I computed the maximum atomic spin moment, density and volume per atom of 6 crystals that contain holmium at the r2SCAN level with the unnamed plane-wave code, and the table below summarizes the values.

```
crystal                max. spin moment of an atom (μB)  density (g/cm³)  volume per atom (Å³)
HoRu2Ge2 (I4/mmm)                                 3.635            9.566                  17.8
HoNiSb (half-Heusler)                             3.732            9.034                  21.2
HoOs2Sn2 (I4/mmm)                                 3.752           12.072                  21.5
Ho3YN4 (Pm-3m)                                    3.941            9.226                  14.4
LaHo3N4 (Pm-3m)                                   3.947            9.234                  15.5
HoB2 (P6/mmm)                                     3.965            8.720                  11.8
```

Crystals with a larger volume per atom tend to have a smaller maximum atomic spin moment, although the trend is not without exceptions. This does not hold for HoOs2Sn2 and HoRu2Ge2. Although the volume per atom of HoOs2Sn2 is larger (21.5 Å³ compared with 17.8 Å³), its maximum atomic spin moment of 3.752 μB is larger than the 3.635 μB of HoRu2Ge2. The smallest volume per atom in this set is that of HoB2 (11.8 Å³), and the largest is that of HoOs2Sn2 (21.5 Å³).